Density and volume per atom across a set of crystals that contain phosphorus

For 16 crystals that contain phosphorus we list here the density and volume per atom, which were obtained from calculations with PBE, carried out in VASP 6.6.1. Unlike the other columns, the mean atomic mass requires no calculation of this kind, since it is fixed by the formula alone. PBE usually gives volumes slightly larger than measured ones, and therefore densities that are slightly too low.

```
crystal           density (g/cm³)  mean atomic mass (u)  volume per atom (Å³)
B3P2 (Fmmm)                   3.2                 18.88                   9.9
B2P (Pnnm)                    2.9                 17.53                  10.2
BP (WC type)                  3.3                 20.89                  10.4
AlB3P4 (P-43m)                2.7                 22.91                  13.9
Si2GeP3 (P4/mmm)              4.0                 36.95                  15.5
Sc4BP3 (Pm-3m)                3.3                 35.44                  18.0
Al3BP2 (P6/mmm)               2.4                 25.62                  18.1
BaNi2P2 (I4/mmm)              5.6                 63.33                  18.7
Si2P3 (I4/mmm)                2.2                 29.82                  22.9
Ga4As3P (P-43m)               4.8                 66.83                  23.0
Yb3BP3 (Pm-3m)                6.4                 88.98                  23.2
LaPSe4 (P6/mmm)               5.5                 80.96                  24.5
In2P3 (R-3c)                  4.3                 64.51                  25.0
ZrOsP3 (P4/mmm)               4.9                 74.88                  25.4
In4Bi3P (I-42m)               6.4                139.65                  36.2
Rb4SbP3 (I4/mmm)              2.6                 69.57                  44.4
```

The mean atomic mass and the density tend to go together: where the mean atomic mass is higher, the density is mostly higher as well. Compare Rb4SbP3 and BP. Although the mean atomic mass of Rb4SbP3 is higher (69.57 u against 20.89 u), its density (2.6 g/cm³) is lower than the 3.3 g/cm³ of BP. Density is the ratio of mean atomic mass to volume per atom, and in the comparison of Rb4SbP3 with BP the denominator decides the matter. Each atom of Rb4SbP3 occupies 44.4 Å³, against 10.4 Å³ in BP, which more than offsets the greater mass of the atoms of Rb4SbP3.